Calculated density of states near the Fermi level and work function of films with (110) faces

The values in this table are calculated density of states near the Fermi level and work function for 10 films with (110) faces, obtained with LDA as implemented in GPAW. All calculations use crystal structures relaxed previously with r2SCAN.

| crystal | crystal structure | film | DOS within 0.2 eV of the Fermi level (states/eV per atom) | work function (eV) |
|---|---|---|---|---|
| Li2CdGe(110) | Heusler | 9.0 Å | 0.3 | 3.61 |
| AlRe2B2(110) | Cmmm | 8.8 Å | 0.6 | 5.10 |
| V2In(110) | I4/mmm | 6.7 Å | 1.3 | 4.66 |
| Mo(110) | bcc | 11.1 Å | 0.8 | 4.79 |
| TiMoN(110) | I4_1md | 4.4 Å | 1.0 | 3.94 |
| Cr2In(110) | I4/mmm | 4.3 Å | 1.0 | 4.95 |
| InAs(110) | rock salt | 16.0 Å | 0.6 | 4.78 |
| SrSnP(110) | P4/nmm | 9.2 Å | 0.3 | 3.70 |
| Al3Ru2(110) | I4/mmm | 4.3 Å | 1.0 | 4.88 |
| NiPdSi2(110) | Pmm2 | 6.8 Å | 0.3 | 5.05 |

Within this table, the work function does not follow the density of states near the Fermi level in any clear way. The work function is largest for AlRe2B2(110) (5.10 eV) and smallest for Li2CdGe(110) (3.61 eV).